A survey of maximum zone-centre phonon frequency without LO shift and refractive index in crystals that contain titanium

Calculations with PBEsol in VASP 6.6.1 supplied the maximum zone-centre phonon frequency without LO shift and refractive index for the 12 crystals that contain titanium listed here. The column for mean atomic mass stands apart from the others, since it is obtained from the formula alone.

```
crystal           structure  max. phonon at Γ, no LO shift (cm⁻¹)  mean atomic mass (u)  long-wavelength refractive index
TiPtSi         half-Heusler                                   295                    90                             4.236
TiGeO3     cubic perovskite                                   579                    34                             3.120
TiPbSO2                P4mm                                   461                    64                             3.000
ZrTi2O6               P-3m1                                   625                    31                             2.892
KTi2BiO6              I-42m                                   782                    44                             2.837
KScTi2O6              I-42m                                   792                    28                             2.604
BaSrTi2O6                Cm                                   732                    42                             2.487
Hf3TiO8               I-42m                                   737                    59                             2.338
Li2TiO3                C2/c                                   703                    18                             2.304
BaSrTiO4               I4mm                                   548                    48                             2.275
Zr2HfTiO8              C222                                   812                    45                             2.207
MgTiO3                 P4mm                                   809                    24                             2.057
```

Where the maximum zone-centre phonon frequency without LO shift is higher, the refractive index is generally lower. The tendency does not hold everywhere. For KTi2BiO6, the maximum zone-centre phonon frequency without LO shift is 782 cm⁻¹, above the 548 cm⁻¹ of BaSrTiO4, but the refractive index of KTi2BiO6, 2.837, is higher than that of BaSrTiO4, 2.275. The highest maximum zone-centre phonon frequency without LO shift in the table belongs to Zr2HfTiO8 (812 cm⁻¹), the lowest to TiPtSi (295 cm⁻¹).